Crystals with the bcc structure: calculated Fermi velocity and bulk modulus

Calculated Fermi velocity and bulk modulus are given below for 9 crystals with the bcc structure. All values were obtained with r2SCAN using GPAW.

| crystal | mean Fermi velocity (×10⁵ m/s) | bulk modulus (GPa) |
|---|---|---|
| W | 8.57 | 312.2 |
| Mo | 8.19 | 269.6 |
| Ta | 6.13 | 200.3 |
| Sb | 14.84 | 65.2 |
| Bi | 13.96 | 55.3 |
| Li | 9.33 | 13.2 |
| Ba | 3.96 | 8.6 |
| Na | 11.20 | 7.8 |
| K | 8.90 | 3.7 |

The Fermi velocity ranges from 3.96 ×10⁵ m/s for Ba to 14.84 ×10⁵ m/s for Sb. The Fermi velocity and the bulk modulus do not appear to be related in any consistent way here.